Films that contain aluminium and their surface energy and band gap

We consider 12 films that contain aluminium. Their surface energy and band gap were calculated with the unnamed code at the r2SCAN+D3(BJ)-ATM level and are listed below.

| crystal | crystal structure | film | surface energy (J/m²) | band gap (eV) |
|---|---|---|---|---|
| AlB2(10-11) | P6/mmm | 10.2 Å | 1.781 | 0.0 |
| AlCu8(110) | I4/mmm | 10.8 Å | 2.048 | 0.0 |
| TiAl2(100) | Cmmm | 5.9 Å | 2.079 | 0.0 |
| Al2Cu(010) | Cmcm | 11.7 Å | 1.472 | 0.0 |
| AlInSbAs(11-20) | P3m1 | 10.9 Å | 0.631 | 1.3 |
| Al6As5P(10-10) | P31m | 6.0 Å | 0.963 | 1.4 |
| Sc3AlN4(11-20) | R-3m | 6.2 Å | 2.868 | 1.5 |
| ZnAlPS(11-20) | R3m | 5.7 Å | 0.957 | 1.5 |
| ZnAlNO(100) | Pca2_1 | 8.2 Å | 1.871 | 2.2 |
| AlCuSe2(110) | I-42d | 4.0 Å | 0.499 | 2.9 |
| Al2SiGeO7(010) | Cm | 11.8 Å | 2.018 | 3.7 |
| LaAlO3(11-20) | R-3c | 10.7 Å | 1.706 | 4.3 |

Knowing the surface energy of a crystal in this table does not allow a reliable estimate of its band gap. The surface energy is highest for Sc3AlN4(11-20), at 2.868 J/m², and lowest for AlCuSe2(110), at 0.499 J/m².